Crystals of space group P4/mmm: lattice parameter c, product of resistivity and mean free path and mean nearest-neighbour distance

In this table, 8 crystals of space group P4/mmm appear with their lattice parameter c, product of resistivity and mean free path and mean nearest-neighbour distance. None of the numbers were measured. All were calculated with PBEsol in SIESTA.

| crystal | c (Å) | resistivity × mean free path (×10⁻¹⁶ Ω m²) | mean nearest-neighbour distance (Å) |
|---|---|---|---|
| SnPb | 4.915 | 8.10 | 3.4429 |
| AgPt | 4.193 | 8.27 | 2.7438 |
| TaAl | 4.171 | 13.09 | 2.8036 |
| TiAl | 4.052 | 8.67 | 2.8000 |
| TiGa | 3.911 | 9.49 | 2.7778 |
| PtRh | 3.842 | 3.30 | 2.7224 |
| NiRh | 3.524 | 4.14 | 2.5541 |
| CuAu | 3.416 | 7.74 | 2.6616 |

At the top end of the product of resistivity and mean free path range stands TaAl with 13.09 ×10⁻¹⁶ Ω m². The bottom end is PtRh with 3.30 ×10⁻¹⁶ Ω m². A larger mean nearest-neighbour distance usually goes with a larger product of resistivity and mean free path in this table, with some exceptions. Not every pair follows this. SnPb has a larger mean nearest-neighbour distance than TiGa, 3.4429 Å against 2.7778 Å, yet its product of resistivity and mean free path is smaller: 8.10 ×10⁻¹⁶ Ω m² against 9.49 ×10⁻¹⁶ Ω m². A close match in mean nearest-neighbour distance does not mean a close match in product of resistivity and mean free path. AgPt has 2.7438 Å and PtRh 2.7224 Å, yet the product of resistivity and mean free path is 8.27 ×10⁻¹⁶ Ω m² for the one and 3.30 ×10⁻¹⁶ Ω m² for the other.